Computed elastic constant C11 and bulk modulus for crystals that contain iron

Below: elastic constant C11 and bulk modulus for 18 crystals that contain iron, as calculated with SevenNet-0 in SevenNet 0.13.0.

```
crystal      structure  C11 (GPa)  bulk modulus (GPa)
Cs2LiFeF6        P-3m1      36.04               21.62
BaFe2AsP          I4mm     138.45               65.08
AlFeNi6         P4/mmm     283.31              186.29
FePd3       Cu3Au type     191.74              159.74
Fe2Co3Ni3        P-4m2     200.15              163.66
Fe2Co3Cu3        P-4m2     211.54              169.92
AlFe         CsCl type     255.02              190.18
Ca2FeMoSi2       P-4m2     104.49               43.00
NaFe4BiO8          R3m     169.27               91.23
MnFePt6         P4/mmm     260.11              217.41
Ti4CrFe2Pt         R3m     242.73              193.86
HfFeIr6          Fm-3m     376.76              306.88
ZnCrGaFe          P4mm     162.36              127.26
Ti2FeCoSb2         R3m     177.57              117.75
EuFe2AsP          I4mm     150.69               68.16
Fe3Sn       Cu3Au type     209.62              155.20
HfNbFe4          F-43m     207.23              149.65
FeMo7            Im-3m     308.77              247.28
```

At the top of the range for bulk modulus stood HfFeIr6 with 306.88 GPa, and at the bottom stood Cs2LiFeF6 with 21.62 GPa. In most cases, a crystal with a higher bulk modulus also showed a higher elastic constant C11.

FePd3 and HfNbFe4 were one exception. Although FePd3 had the higher bulk modulus (159.74 GPa, against 149.65 GPa for HfNbFe4), its elastic constant C11 of 191.74 GPa was lower than the 207.23 GPa of HfNbFe4. Fe2Co3Ni3 and Fe3Sn also went against the trend. Fe2Co3Ni3 had the higher bulk modulus of the two (163.66 GPa against 155.20 GPa), but its elastic constant C11 was lower, at 200.15 GPa against 209.62 GPa for Fe3Sn.